The table lists the shear modulus, volume per atom and longitudinal speed of sound of 7 crystals with the antifluorite structure. All values were calculated with r2SCAN+D3(BJ) in VASP.

| crystal | shear modulus (GPa) | volume per atom (Å³) | longitudinal speed of sound (km/s) |
|---|---|---|---|
| Sr2Si | 20.1 | 36.4 | 4.388 |
| Mg2Si | 53.6 | 20.7 | 8.056 |
| Ga2Au | 9.9 | 18.6 | 3.210 |
| In2Au | 23.4 | 23.2 | 3.229 |
| Ca2Si | 28.7 | 30.1 | 6.305 |
| Al2Au | 46.2 | 17.8 | 4.878 |
| Ba2Si | 12.1 | 42.4 | 3.160 |

The longitudinal speed of sound ranges from 3.160 km/s for Ba2Si to 8.056 km/s for Mg2Si. In most cases, the crystal with the higher shear modulus also has the higher longitudinal speed of sound.

Compare In2Au with Sr2Si. The shear modulus is higher for In2Au (23.4 GPa against 20.1 GPa). The longitudinal speed of sound is lower for In2Au (3.229 km/s against 4.388 km/s). This runs against the tendency. Take Mg2Si 8.056 km/s, Ca2Si 6.305 km/s, Sr2Si 4.388 km/s, Ba2Si 3.160 km/s. These crystals differ in one element only, which moves down its group. The longitudinal speed of sound falls every time.